### Maximum gap near the Fermi level and outward shift of the neighbours for a set of nickel vacancies

Each row holds one of 8 nickel vacancies, together with its maximum gap near the Fermi level and outward shift of the neighbours. The values come from r2SCAN calculations run in the unnamed plane-wave code.

| crystal | crystal structure | defect | max. gap near the Fermi level (eV) | mean outward shift of neighbours (Å) |
|---|---|---|---|---|
| HfNiGe | half-Heusler | Ni vacancy, cell of 23 atoms | 0.2 | -0.1 |
| Zr3Ni3Sb4 | I-43d | Ni vacancy, cell of 39 atoms | 0.3 | -0.1 |
| ZrHf2Ni4Sb4 | I-42m | Ni vacancy, cell of 32 atoms | 0.6 | 0.0 |
| MnNiF6 | R-3 | Ni vacancy, cell of 31 atoms | 2.1 | 0.1 |
| MnNiHO3 | Cmc2_1 | Ni vacancy, cell of 23 atoms | 0.7 | 0.1 |
| NiWO4 | P2/c | Ni vacancy, cell of 23 atoms | 1.4 | 0.1 |
| KNiF3 | cubic perovskite | Ni vacancy, cell of 39 atoms | 1.8 | 0.2 |
| Na2NiO2 | Immm | Ni vacancy, cell of 34 atoms | 1.2 | 0.3 |

Of the entries, 3 contain oxygen. Their mean outward shift of the neighbours is 0.2 Å, while the remaining crystals average 0.0 Å. As a tendency, maximum gap near the Fermi level and outward shift of the neighbours rise together. Entries with a larger maximum gap near the Fermi level generally show a larger outward shift of the neighbours. Not every pair follows this. The Ni vacancy in MnNiF6 has a larger maximum gap near the Fermi level than the Ni vacancy in Na2NiO2, 2.1 eV against 1.2 eV, yet its outward shift of the neighbours is smaller: 0.1 Å against 0.3 Å.